All values of density and shear modulus in this table come from PET-OMat-S calculations performed with UPET 0.3.1 on 8 crystals of two elements.

```
crystal            density (g/cm³)  shear modulus (GPa)
NaI (zinc blende)              2.7                 1.80
CaGe2 (P6_3mc)                 4.3                35.40
CeO2 (I4_1/amd)                5.2                21.87
LaC2 (I4/mmm)                  5.3                30.37
Cr5Fe (Cmmm)                   7.6               105.09
CoRu4 (R-3m)                  11.6               150.04
Cu2Ir (CdI2 type)             13.6                82.93
CrW3 (Fm-3m)                  16.6               123.84
```

Moving to entries with a higher shear modulus, one usually finds that the density is higher as well. This does not hold for CaGe2 compared with CeO2. With a higher shear modulus, 35.40 GPa versus 21.87 GPa, CaGe2 nonetheless has a lower density, 4.3 g/cm³ versus 5.2 g/cm³. With 150.04 GPa, CoRu4 shows the highest shear modulus in the table, while the lowest shear modulus, 1.80 GPa, belongs to NaI.